VASP 6.6.1 calculations with rSCAN provided the minimum direct gaps of the 14 crystals that contain gallium in the table. The crystal structures were relaxed beforehand with r2SCAN, a different method from the one used for these values. Values of the mean atomic mass were not calculated but follow from the composition stated in the formula.

| crystal | minimum direct gap (eV) | mean atomic mass (u) |
|---|---|---|
| ScGaO3 (Pnma) | 5.08 | 33 |
| GaAl3N4 (Pmm2) | 3.13 | 26 |
| ZnGa4CdO8 (F-43m) | 2.63 | 42 |
| Ga2BP3 (Cmc2_1) | 1.80 | 41 |
| AlGa2As2P (Imm2) | 1.79 | 58 |
| Ga5InN6 (Cm) | 1.65 | 46 |
| Sc6GaInN8 (C2) | 1.34 | 35 |
| Al3Ga2Sb5 (Imm2) | 1.19 | 83 |
| Ga7Te10 (R32) | 1.17 | 104 |
| ScAl2GaSb4 (Cm) | 1.02 | 82 |
| GaIn4BP6 (Cm) | 0.71 | 60 |
| AlGa2SbAs2 (I-4m2) | 0.66 | 73 |
| AlGa3Sb4 (P3m1) | 0.41 | 90 |
| Ga2BSbAs2 (I-4m2) | 0.36 | 70 |

ScGaO3 has the largest minimum direct gap in the table, 5.08 eV. The smallest value, 0.36 eV, belongs to Ga2BSbAs2. The table shows a tendency for the mean atomic mass and the minimum direct gap to vary in opposite directions.

Although Ga7Te10 has a higher mean atomic mass than Ga2BSbAs2 (104 u and 70 u), its minimum direct gap of 1.17 eV is larger than the 0.36 eV of Ga2BSbAs2. The 5 crystals in the table that contain antimony differ in mean minimum direct gap from the others: 0.73 eV compared with 2.14 eV.